The mean nearest-neighbour distance, formation energy and density of crystals that contain silicon, as calculated

Here are 12 crystals that contain silicon with their mean nearest-neighbour distance, formation energy and density, calculated with PBEsol using VASP.

<table>
<tr><th>crystal</th><th>structure</th><th>mean nearest-neighbour distance (Å)</th><th>formation energy (eV/atom)</th><th>density (g/cm³)</th></tr>
<tr><td>RuSi</td><td>zinc blende</td><td>2.2780</td><td>0.3677</td><td>5.89</td></tr>
<tr><td>KYSi2O6</td><td>I-42m</td><td>1.9319</td><td>−2.7501</td><td>4.97</td></tr>
<tr><td>Si7C</td><td>R-3m</td><td>2.2070</td><td>0.4394</td><td>2.36</td></tr>
<tr><td>Nb4Zn3In6Si3</td><td>Pmm2</td><td>2.7289</td><td>−0.0559</td><td>8.01</td></tr>
<tr><td>CoNiSiGe</td><td>Pmc2_1</td><td>2.2830</td><td>−0.4772</td><td>7.40</td></tr>
<tr><td>Si3GePb2C6</td><td>P31m</td><td>1.9546</td><td>0.5720</td><td>6.89</td></tr>
<tr><td>Hf2SiN4</td><td>I-42d</td><td>1.8371</td><td>−1.5408</td><td>8.65</td></tr>
<tr><td>NbMoSi3C5</td><td>P3m1</td><td>1.9273</td><td>0.0454</td><td>4.83</td></tr>
<tr><td>CoNiSi2</td><td>P2_1</td><td>2.3179</td><td>−0.6384</td><td>6.69</td></tr>
<tr><td>Co3Ru2Si10</td><td>R-3m</td><td>2.2935</td><td>−0.4772</td><td>5.46</td></tr>
<tr><td>CoNi3Si8</td><td>Pmmm</td><td>2.3041</td><td>−0.5116</td><td>4.97</td></tr>
<tr><td>Cd2SiO4</td><td>spinel</td><td>1.8522</td><td>−1.7869</td><td>6.37</td></tr>
</table>

As far as this table goes, knowing the formation energy tells you little about the mean nearest-neighbour distance. Nb4Zn3In6Si3 has the largest mean nearest-neighbour distance in the table, at 2.7289 Å, and Hf2SiN4 the smallest, at 1.8371 Å.